**Calculated band gap and electron affinity of films with (110) faces**

What follows are 7 films with (110) faces with their band gap and electron affinity. Every value comes from our own PBEsol calculations in Quantum ESPRESSO. Before these calculations, all structures had been relaxed with r2SCAN.

```json
[
  {"crystal": "AlAs(110)", "crystal structure": "zinc blende", "film": "18.1 Å", "band gap (eV)": 0.903, "electron affinity (eV)": 4.42},
  {"crystal": "AlSb(110)", "crystal structure": "zinc blende", "film": "4.4 Å", "band gap (eV)": 1.428, "electron affinity (eV)": 3.77},
  {"crystal": "SrC2(110)", "crystal structure": "I4/mmm", "film": "11.6 Å", "band gap (eV)": 1.601, "electron affinity (eV)": 3.03},
  {"crystal": "BeS(110)", "crystal structure": "zinc blende", "film": "5.2 Å", "band gap (eV)": 2.124, "electron affinity (eV)": 4.37},
  {"crystal": "NaNO2(110)", "crystal structure": "Imm2", "film": "15.2 Å", "band gap (eV)": 2.341, "electron affinity (eV)": 3.33},
  {"crystal": "NaH(110)", "crystal structure": "rock salt", "film": "8.5 Å", "band gap (eV)": 2.576, "electron affinity (eV)": 1.41},
  {"crystal": "SiO2(110)", "crystal structure": "C222_1", "film": "4.4 Å", "band gap (eV)": 5.618, "electron affinity (eV)": 2.75}
]
```

No crystal in the table has an electron affinity above that of AlAs(110) (4.42 eV) or below that of NaH(110) (1.41 eV). If you sort by electron affinity, you will see the band gap fall as the electron affinity rises for most of the crystals, though not for every one. An exception to watch for is BeS(110). Its electron affinity of 4.37 eV is above the 3.77 eV of AlSb(110), and still its band gap (2.124 eV) is larger than that of AlSb(110) (1.428 eV).